Gap between filled and empty levels and maximum atomic spin moment of point defects in crystals that contain zinc

The table below lists the gap between filled and empty levels and maximum atomic spin moment of 11 point defects in crystals that contain zinc, all calculated with HSE06 in VASP. Before these calculations, the structures were relaxed with a different method, r2SCAN.

| crystal | crystal structure | defect | gap between filled and empty levels (eV) | max. spin moment of an atom (μB) |
|---|---|---|---|---|
| ZnTe | zinc blende | Cr-doped, cell of 32 atoms | 0.000 | 3.926 |
| ZnS | zinc blende | Ni-doped, cell of 32 atoms | 1.070 | 1.503 |
| Cu2ZnSnSe4 | I-42m | W-doped, cell of 32 atoms | 0.426 | 1.477 |
| ZnMoO4 | P2/c | Cu-doped, cell of 24 atoms | 2.886 | 0.788 |
| ZnCu2O4 | I4_1/a | Cu-on-Zn antisite, cell of 28 atoms | 1.637 | 0.767 |
| MgZn5O6 | C222 | Zn vacancy (site 2 of 3), cell of 23 atoms | 0.954 | 0.419 |
| Mg3Zn5S8 | Pm | Mg vacancy (site 3 of 3), cell of 31 atoms | 0.625 | 0.395 |
| Zn2Cd2SeS3 | R3m | Cd vacancy (site 1 of 2), cell of 31 atoms | 0.000 | 0.283 |
| MgZn2O3 | Pmm2 | 12.5% Ag | 0.000 | 0.283 |
| Zn4GeSnO8 | F-43m | Zn vacancy, cell of 27 atoms | 0.000 | 0.239 |
| Mg6ZnO7 | C2/m | Sb-doped, cell of 42 atoms | 1.182 | 0.233 |

Of the crystals in the table, Cr-doped ZnTe has the largest maximum atomic spin moment, at 3.926 μB, and Sb-doped Mg6ZnO7 has the smallest maximum atomic spin moment, at 0.233 μB. We see no clear link between the maximum atomic spin moment and the gap between filled and empty levels among these crystals.